# Tellurium-doped crystals compared by change in volume per atom and maximum gap near the Fermi level

Each row gives the calculated change in volume per atom and maximum gap near the Fermi level of one of 9 tellurium-doped crystals (PBEsol, the unnamed code).

| crystal | crystal structure | defect | change in volume (%) | max. gap near the Fermi level (eV) |
|---|---|---|---|---|
| Hf3N4 | I-43d | Te-doped, cell of 56 atoms | 0.9 | 1.1 |
| GaAs | Cmc2_1 | Te-doped, +1% biaxial strain in the (10-10) plane, cell of 32 atoms | 1.1 | 0.3 |
| CdS | wurtzite | Te-doped, cell of 48 atoms | 1.4 | 1.0 |
| SbO2 | C2/c | Te-doped, cell of 36 atoms | 1.5 | 2.0 |
| Sc2S3 | Fddd | Te-doped, cell of 40 atoms | 1.7 | 0.6 |
| MgSnAsP | I2_12_12_1 | Te-doped, cell of 32 atoms | 1.8 | 0.7 |
| ScInS2 | P6_3/mmc | Te-doped, cell of 32 atoms | 2.9 | 0.5 |
| AgCSN | Pnnm | Te-doped, cell of 32 atoms | 4.1 | 2.0 |
| PtN2 | Pa-3 | Te-doped, cell of 24 atoms | 4.8 | 0.6 |

No clear link between maximum gap near the Fermi level and change in volume per atom appears in these values.